Debye temperature, maximum zone-centre phonon frequency without LO shift, density and Poisson's ratio of crystals that contain germanium

For 11 crystals that contain germanium, the Debye temperature, maximum zone-centre phonon frequency without LO shift, density and Poisson's ratio below were computed with PET-OMat-S using UPET.

```json
[
  {"crystal": "Ni7Si2Ge2", "structure": "P3m1", "elastic Debye temperature (K)": 340, "max. phonon at Γ, no LO shift (cm⁻¹)": 384.33, "density (g/cm³)": 7.69, "Poisson's ratio": 0.3907},
  {"crystal": "PdIrGe2", "structure": "P2_1", "elastic Debye temperature (K)": 238, "max. phonon at Γ, no LO shift (cm⁻¹)": 204.29, "density (g/cm³)": 11.90, "Poisson's ratio": 0.3869},
  {"crystal": "Ge5Pb3", "structure": "Pmm2", "elastic Debye temperature (K)": 141, "max. phonon at Γ, no LO shift (cm⁻¹)": 232.20, "density (g/cm³)": 6.65, "Poisson's ratio": 0.3641},
  {"crystal": "Fe6PtGe", "structure": "P4/mmm", "elastic Debye temperature (K)": 306, "max. phonon at Γ, no LO shift (cm⁻¹)": 271.33, "density (g/cm³)": 10.04, "Poisson's ratio": 0.3528},
  {"crystal": "V4GeSn3", "structure": "P2/m", "elastic Debye temperature (K)": 269, "max. phonon at Γ, no LO shift (cm⁻¹)": 332.68, "density (g/cm³)": 6.61, "Poisson's ratio": 0.3319},
  {"crystal": "Ge4SnSe3S2", "structure": "R-3m", "elastic Debye temperature (K)": 284, "max. phonon at Γ, no LO shift (cm⁻¹)": 226.73, "density (g/cm³)": 5.22, "Poisson's ratio": 0.2613},
  {"crystal": "TaV2Ge6", "structure": "C222", "elastic Debye temperature (K)": 426, "max. phonon at Γ, no LO shift (cm⁻¹)": 268.10, "density (g/cm³)": 8.60, "Poisson's ratio": 0.2396},
  {"crystal": "SiGe4Sn", "structure": "P3m1", "elastic Debye temperature (K)": 308, "max. phonon at Γ, no LO shift (cm⁻¹)": 366.12, "density (g/cm³)": 4.80, "Poisson's ratio": 0.2256},
  {"crystal": "Ge4Sn3S7", "structure": "C2/m", "elastic Debye temperature (K)": 302, "max. phonon at Γ, no LO shift (cm⁻¹)": 235.56, "density (g/cm³)": 4.64, "Poisson's ratio": 0.2213},
  {"crystal": "SiGe", "structure": "Pmma", "elastic Debye temperature (K)": 435, "max. phonon at Γ, no LO shift (cm⁻¹)": 468.80, "density (g/cm³)": 3.81, "Poisson's ratio": 0.2086},
  {"crystal": "TaW3Si7Ge", "structure": "Cm", "elastic Debye temperature (K)": 529, "max. phonon at Γ, no LO shift (cm⁻¹)": 412.65, "density (g/cm³)": 9.80, "Poisson's ratio": 0.2026}
]
```

The Debye temperature mostly rises with the maximum zone-centre phonon frequency without LO shift: a higher maximum zone-centre phonon frequency without LO shift tends to come with a higher Debye temperature. V4GeSn3 goes against this: its maximum zone-centre phonon frequency without LO shift is higher than that of TaV2Ge6 (332.68 cm⁻¹ against 268.10 cm⁻¹), yet its Debye temperature is lower (269 K against 426 K). The Debye temperature ranges from 141 K for Ge5Pb3 to 529 K for TaW3Si7Ge.